These are my PBE results from the unnamed code for 16 point defects in crystals that contain niobium, listing the change in volume per atom, density of states near the Fermi level, distance to the site's neighbours and substitution energy of each.

```
crystal,crystal structure,defect,change in volume (%),DOS within 0.4 eV of the Fermi level (states/eV per atom),mean distance to neighbours (Å),substitution energy (eV)
Zr2NbMoC4,C2/m,"Si-doped, cell of 32 atoms",3.4,0.36,2.53,1.95
TaNb3AsP3,Cm,"Ge-doped, cell of 24 atoms",1.0,0.31,2.61,1.81
ZrHfNbN3,Imm2,"Ta-doped, cell of 30 atoms",-0.7,0.33,2.23,1.64
TaNbC2,P-6m2,"W-doped, cell of 32 atoms",-0.5,0.41,2.13,1.16
Ta2NbGe6,C222,"W-doped, cell of 36 atoms",-0.5,0.35,2.79,1.06
Nb2CN,Imm2,"S-doped, cell of 32 atoms",2.7,0.48,2.39,0.85
NbAl10Mo,R-3,"Mn-doped, cell of 48 atoms",-0.6,0.25,2.78,0.79
NbMo2CN2,P3m1,"F-doped, cell of 24 atoms",1.6,0.43,2.33,0.59
Nb6AlSiC4,P-6m2,"Zn-doped, cell of 48 atoms",0.0,0.37,3.01,0.44
NbMo3C2N2,P3m1,"B-doped, cell of 32 atoms",0.6,0.32,2.23,0.24
Ti3NbSi8,Cm,"Hf-doped, cell of 24 atoms",1.9,0.36,2.73,0.22
Ti5Nb,P6/mmm,"Zr-doped, cell of 36 atoms",1.1,1.34,3.05,0.21
Nb5C2N3,Cm,"Hf-doped, cell of 30 atoms",0.8,0.49,2.29,0.21
TaNb2P3,P-6m2,"Hf-doped, cell of 24 atoms",1.1,0.34,2.59,0.00
Nb4PC2S,P-6m2,"B-doped, +2.4% biaxial strain in the (0001) plane, cell of 32 atoms",0.2,0.38,2.29,-0.31
NbSiC2,P3m1,"P-doped, cell of 32 atoms",3.1,0.29,2.22,-0.33
```

I get the highest substitution energy for Si-doped Zr2NbMoC4, 1.95 eV, and the lowest substitution energy for P-doped NbSiC2, -0.33 eV. I can't see any clear relation between the substitution energy and the change in volume per atom in this table. The mean substitution energy is 0.11 eV among the 3 crystals that contain silicon, against 0.78 eV among those that don't. I treated the defects as neutral and took the pure elements as the reference for exchanged atoms.